Every value in the table below is a calculated one: LAMMPS was used with Stillinger-Weber to obtain the transverse speed of sound and elastic constant C13 of 9 crystals of space group P3m1 that contain sulfur.

```
crystal     transverse speed of sound (km/s)  C13 (GPa)
Zn3Te2S                                2.468         52
Cd5HgSe2S4                             2.478         33
Cd8Te4Se3S                             2.078         29
Zn5CdTeS5                              2.651         69
Hg3TeSeS                               1.437         38
Cd2HgTeS2                              2.048         35
Hg3Te2S                                1.413         36
Hg4SeS3                                1.700         45
Cd3Te2S                                2.071         29
```

Compare Zn3Te2S 52 GPa, Cd3Te2S 29 GPa, Hg3Te2S 36 GPa. These crystals differ in one element only, taken from successive periods of the same group, yet the elastic constant C13 does not move steadily one way. The elastic constant C13 and the transverse speed of sound seem to vary independently in this set of crystals, with no clear pattern linking them.